## Maximum atomic spin moment and gap between filled and empty levels for indium vacancies

For 11 indium vacancies, CP2K calculations at the PBE level give the maximum atomic spin moment and gap between filled and empty levels shown below. Structures were relaxed beforehand with PBEsol.

```
crystal     crystal structure                                                                             defect  max. spin moment of an atom (μB)  gap between filled and empty levels (eV)
GaInO3                     Cm                                         In vacancy (4-fold site), cell of 29 atoms                               0.9                                      0.18
ScAl2In3N6               P3m1                                         In vacancy (site 3 of 3), cell of 35 atoms                               0.8                                      0.16
AlIn5N6                    R3                                         In vacancy (site 1 of 3), cell of 23 atoms                               0.8                                      0.07
AlGaIn4N6                P3m1                                         In vacancy (site 3 of 4), cell of 35 atoms                               0.8                                      0.06
InN               zinc blende                                                       In vacancy, cell of 31 atoms                               0.7                                      0.00
Ga2InN3                 I-4m2                                                       In vacancy, cell of 29 atoms                               0.7                                      0.15
ZnIn2Te4                  I-4                                         In vacancy (site 2 of 2), cell of 34 atoms                               0.4                                      0.23
AlGaIn2N4                 I-4                                         In vacancy (site 1 of 2), cell of 31 atoms                               0.3                                      0.00
ZnIn2Se4                  I-4  In vacancy (site 2 of 2), −1% biaxial strain in the (001) plane, cell of 34 atoms                               0.2                                      0.00
In5AgSe8                P-42m                                         In vacancy (site 2 of 2), cell of 27 atoms                               0.2                                      0.00
InS                         –                                                In vacancy, sheet, cell of 35 atoms                               0.1                                      0.00
```

The maximum atomic spin moment is mostly larger where the gap between filled and empty levels is larger. The In vacancy in ZnIn2Te4 and the In vacancy in AlIn5N6 break the pattern. The gap between filled and empty levels of the In vacancy in ZnIn2Te4 is larger (0.23 eV against 0.07 eV), but its maximum atomic spin moment is smaller (0.4 μB against 0.8 μB). The tendency also fails for the In vacancy in Ga2InN3 and the In vacancy in AlGaIn4N6. Although the gap between filled and empty levels of the In vacancy in Ga2InN3 is larger (0.15 eV against 0.06 eV), its maximum atomic spin moment is smaller (0.7 μB against 0.8 μB). Of all entries, the In vacancy in GaInO3 has the largest maximum atomic spin moment (0.9 μB) and the In vacancy in InS the smallest (0.1 μB).